Notes on band gap and effective hole mass of crystals that contain phosphorus

The table below lists the band gap and effective hole mass of 8 crystals that contain phosphorus, which I calculated with revPBE in GPAW. The geometries come from an earlier relaxation with PBE.

| crystal | structure | band gap (eV) | hole mass (mₑ) |
|---|---|---|---|
| Al4SbAs2P | P-42m | 0.682 | 0.2 |
| Ga2In3P5 | Imm2 | 0.801 | 0.2 |
| Al4Sb2AsP | Cm | 1.006 | 0.2 |
| AlGaInP3 | P3m1 | 1.116 | 0.2 |
| Al4GaAs2P3 | Imm2 | 1.507 | 0.4 |
| AlGa4P5 | Imm2 | 1.720 | 0.2 |
| Na6SbPS8 | P-4 | 1.843 | 1.2 |
| Al5GaP6 | Cm | 1.919 | 0.4 |

Al5GaP6 has the largest band gap in the table, 1.919 eV, and Al4SbAs2P has the smallest band gap, 0.682 eV. On the whole, the band gap is larger where the effective hole mass is larger. Al4GaAs2P3 and AlGa4P5 go against this. Al4GaAs2P3 has the larger effective hole mass of the two, 0.4 mₑ compared with 0.2 mₑ, but its band gap, 1.507 eV, is smaller than the 1.720 eV of AlGa4P5. I keep in mind that calculations like these say nothing about whether each crystal can be made, and some exist only on paper.